Table of density of states near the Fermi level and maximum atomic spin moment for crystals of space group Amm2

For 8 crystals of space group Amm2, the density of states near the Fermi level and maximum atomic spin moment were calculated with PBE, using GPAW 26.7.0, and the results are collected in the following table. All structures were first relaxed with PBEsol, and the calculations were then performed on them. Unlike the other columns, the mean atomic mass is not calculated but taken from the formula.

| crystal | mean atomic mass (u) | DOS within 0.2 eV of the Fermi level (states/eV per atom) | max. spin moment of an atom (μB) |
|---|---|---|---|
| Co3NiSn2 | 78.8 | 1.187 | 0.99 |
| Cr3Fe3Ge2 | 58.6 | 0.888 | 1.91 |
| Al2Co3Ni | 48.2 | 0.883 | 1.59 |
| Co3Ir3W2 | 140.1 | 0.651 | 0.60 |
| Fe6CoPt | 73.6 | 0.628 | 2.70 |
| VMnAl2B2 | 30.2 | 0.429 | 0.83 |
| FeNiB2 | 34.0 | 0.427 | 1.01 |
| VPb2SbO6 | 68.3 | 0.293 | 1.38 |

The maximum atomic spin moment does not follow the mean atomic mass in any evident way here.